## Elastic constant C11, Grüneisen parameter and effective electron mass for a set of crystals of space group P-4m2

Shown below are 10 crystals of space group P-4m2 with their elastic constant C11, Grüneisen parameter and effective electron mass. All values were calculated with PBEsol using VASP.

```
crystal     C11 (GPa)  Grüneisen parameter at 300 K  electron mass (mₑ)
ScInN2          231.9                          0.64               0.267
GaAlN2          383.6                          0.80               0.253
YGaN2           224.8                          0.74               0.220
CdZnS2          108.5                          0.65               0.140
MgZnSe2          90.3                          0.60               0.138
MgZnTe2          69.7                          0.56               0.127
ZnCd3S4          98.2                          0.57               0.126
GaInP2          135.7                          0.65               0.082
GaIn3P4         125.1                          0.64               0.061
AlGa2InAs4      122.8                          0.67               0.030
```

Of the crystals in the table, GaAlN2 has the highest elastic constant C11 at 383.6 GPa, and MgZnTe2 has the lowest, at 69.7 GPa. As a rule, the crystals with the higher elastic constant C11 are also those whose Grüneisen parameter is larger. ScInN2 and AlGa2InAs4 go against this tendency. The elastic constant C11 of ScInN2 is higher (231.9 GPa against 122.8 GPa), while its Grüneisen parameter is smaller: 0.64 against 0.67. Of the crystals listed, 3 contain nitrogen. Their mean elastic constant C11 is 280.1 GPa, while that of the others is 107.2 GPa.